## Crystals that contain bromine and their calculated effective hole mass and band gap

These 6 crystals that contain bromine are listed with their effective hole mass and band gap, which we calculated with LDA (VWN) in FLEUR. We used structures already relaxed with PBE and did not relax them again. The mean atomic mass is not a calculated result. It follows directly from the formula.

| crystal | structure | hole mass (mₑ) | mean atomic mass (u) | band gap (eV) |
|---|---|---|---|---|
| K3BrCl2 | P-3m1 | 1.33 | 44.7 | 4.09 |
| PbBrCl | Cmmm | 1.12 | 107.5 | 2.49 |
| PbBr2 | rutile | 1.16 | 122.3 | 2.41 |
| SrMgBr4 | R-3m | 1.13 | 71.9 | 2.35 |
| CsPbBr3 | cubic perovskite | 0.17 | 116.0 | 1.64 |
| CsSnBr3 | cubic perovskite | 0.07 | 98.3 | 0.61 |

The effective hole mass spans from CsSnBr3, at 0.07 mₑ, to K3BrCl2, at 1.33 mₑ. A larger effective hole mass usually comes with a larger band gap here, with some exceptions. The trend fails for PbBr2 and PbBrCl. PbBr2 leads in effective hole mass, 1.16 mₑ to 1.12 mₑ, and yet its band gap of 2.41 eV is smaller than the 2.49 eV of PbBrCl.